**Crystals that contain selenium: formation energy, mean nearest-neighbour distance and density**

For this table I ran UPET with PET-OMat-S+D3(BJ) on 9 crystals that contain selenium and took their formation energy, mean nearest-neighbour distance and density from the output. The column with the mean atomic mass is taken from the formula, not from the calculations.

```
crystal             formation energy (eV/atom)  mean nearest-neighbour distance (Å)  density (g/cm³)  mean atomic mass (u)
Bi2TeSeS (C2/m)                          −0.38                               2.9139            7.484                131.32
In3Sb3Te5Se4 (Cm)                        −0.27                               2.8498            6.460                110.91
W2Se3S (Pmn2_1)                          −0.65                               2.4921            9.072                106.11
MoTeSe (R3m)                             −0.46                               2.5945            7.721                100.84
Bi2SeSCl2 (Pmc2_1)                       −0.82                               2.7762            6.194                 99.98
WSeS (Cm)                                −0.75                               2.4497            8.675                 98.29
W2SeS3 (Cm)                              −0.85                               2.4252            8.250                 90.47
MgZn2Te2Se (I-4m2)                       −0.58                               2.5855            4.880                 81.54
FeSe2 (Pnnm)                             −0.46                               2.3368            7.374                 71.26
```

The mean nearest-neighbour distance ranges from 2.3368 Å for FeSe2 up to 2.9139 Å for Bi2TeSeS. Where the mean nearest-neighbour distance is larger, the mean atomic mass is mostly higher as well. An exception I noticed is Bi2SeSCl2: its mean nearest-neighbour distance of 2.7762 Å is above the 2.4921 Å of W2Se3S, but its mean atomic mass, 99.98 u, is lower than the 106.11 u I get for W2Se3S. The same happens with MgZn2Te2Se and WSeS. The mean nearest-neighbour distance is 2.5855 Å for MgZn2Te2Se and 2.4497 Å for WSeS, so the mean nearest-neighbour distance of MgZn2Te2Se is larger, and still the mean atomic mass of MgZn2Te2Se (81.54 u) is lower than that of WSeS (98.29 u).